Below are 7 single layers with their minimum direct gap and mean nearest-neighbour distance. The values come from r2SCAN+rVV10 calculations run in the unnamed plane-wave code.

| crystal | minimum direct gap (eV) | mean nearest-neighbour distance (Å) |
|---|---|---|
| BSb | 0.444 | 2.14 |
| GeSb2Te4 | 0.622 | 2.96 |
| BAs | 0.977 | 1.94 |
| BP | 1.076 | 1.85 |
| TiAsCl | 1.218 | 2.51 |
| AlGa2N3 | 3.068 | 1.80 |
| BN | 5.366 | 1.44 |

The minimum direct gap is largest for BN, at 5.366 eV, and smallest for BSb, at 0.444 eV. Crystals with a larger minimum direct gap tend to have a smaller mean nearest-neighbour distance. Not every crystal fits. TiAsCl has the larger minimum direct gap (1.218 eV, against 0.977 eV for BAs) but the larger mean nearest-neighbour distance (2.51 Å, against 1.94 Å).